**A comparison of minimum direct gap and electron affinity in films with (11-20) faces**

Listed below are the minimum direct gap and electron affinity of 10 films with (11-20) faces, as obtained from calculations at the HSE03 level with VASP 6.6.1. Structural relaxation was carried out beforehand with a different method, PBE.

| crystal | crystal structure | film | minimum direct gap (eV) | electron affinity (eV) |
|---|---|---|---|---|
| AlInSbAs(11-20) | R3m | 6.6 Å | 0.9 | 4.53 |
| Sn2TeSe(11-20) | R-3m | 8.8 Å | 1.1 | 3.82 |
| GaInSb2(11-20) | P3m1 | 6.8 Å | 1.4 | 4.25 |
| GaInAs2(11-20) | P3m1 | 8.4 Å | 1.6 | 3.81 |
| HgCdSe2(11-20) | – | 9 Å, Se at the surface | 1.6 | 4.47 |
| Al5As4P(11-20) | R3m | 8.0 Å | 2.0 | 4.09 |
| Al2AsP(11-20) | R3m | 7.9 Å | 2.0 | 4.12 |
| AlN(11-20) | wurtzite | 7.8 Å | 3.7 | 2.66 |
| LaAuO2(11-20) | R-3m | 3.9 Å | 4.0 | 1.72 |
| RbAsF6(11-20) | R-3 | 3.9 Å | 7.5 | 3.34 |

The minimum direct gap ranges from 0.9 eV for AlInSbAs(11-20) to 7.5 eV for RbAsF6(11-20). In the majority of cases, the crystals of larger minimum direct gap are those of smaller electron affinity. HgCdSe2(11-20) and Sn2TeSe(11-20) go against this tendency. HgCdSe2(11-20) has the larger minimum direct gap of the two (1.6 eV against 1.1 eV). Yet its electron affinity is larger: 4.47 eV against 3.82 eV. A further exception concerns Al5As4P(11-20) and GaInAs2(11-20): Al5As4P(11-20) has the larger minimum direct gap (2.0 eV against 1.6 eV), yet its electron affinity is larger than that of GaInAs2(11-20) (4.09 eV against 3.81 eV). Crystals that contain indium, 3 in number, show a mean minimum direct gap of 1.3 eV, while the others show 3.1 eV.